For 15 films that contain oxygen, the table gives the mean nearest-neighbour distance, minimum direct gap and ionisation energy. These are calculated values, obtained with r2SCAN in VASP.

| crystal | crystal structure | film | mean nearest-neighbour distance (Å) | minimum direct gap (eV) | ionisation energy (eV) |
|---|---|---|---|---|---|
| La2SO2(10-11) | P-3m1 | 6.2 Å | 2.4633 | 3.607 | 4.987 |
| Sr2MgWO6(100) | I4/m | 8.3 Å | 1.9868 | 2.131 | 5.531 |
| SrGeTeO6(11-20) | P312 | 5.1 Å | 1.8778 | 2.633 | 6.240 |
| ScTaO4(010) | P-1 | 5.1 Å | 1.9380 | 3.103 | 4.027 |
| ZnSiO3(11-20) | R3m | 11.0 Å | 1.7476 | 3.522 | 7.132 |
| CsReO4(001) | I4_1/amd | 11.0 Å | 1.9648 | 4.557 | 7.724 |
| CuRhO2(11-20) | R-3m | 9.2 Å | 1.8732 | 0.274 | 4.665 |
| Li2SiO3(110) | Cmc2_1 | 9.2 Å | 1.6859 | 5.246 | 7.133 |
| Cs2O(11-20) | R-3m | 12.4 Å | 2.7234 | 1.159 | 2.072 |
| Ag2CO3(001) | P2_1/m | 14.8 Å | 1.5781 | 1.161 | 6.478 |
| Ag2SO4(010) | Fddd | 14.2 Å | 1.7316 | 1.892 | 6.343 |
| ZnCdO2(11-20) | P3m1 | 10.1 Å | 1.9906 | 0.973 | 5.792 |
| MgO(001) | – | 8 Å, Mg at the surface | 2.0889 | 4.256 | 5.453 |
| K2Zn6O7(100) | P4_2/mnm | 10.8 Å | 2.0154 | 1.568 | 5.180 |
| CaSO4(100) | Cmcm | 7.0 Å | 1.6192 | 6.550 | 7.830 |

The ionisation energy is highest for CaSO4(100), at 7.830 eV, and lowest for Cs2O(11-20), at 2.072 eV. If we compare two crystals, the one with the higher ionisation energy will in most cases have the smaller mean nearest-neighbour distance. ZnCdO2(11-20) and CuRhO2(11-20) go against this. Although ZnCdO2(11-20) has the higher ionisation energy of the two (5.792 eV and 4.665 eV), its mean nearest-neighbour distance of 1.9906 Å is larger than the 1.8732 Å of CuRhO2(11-20).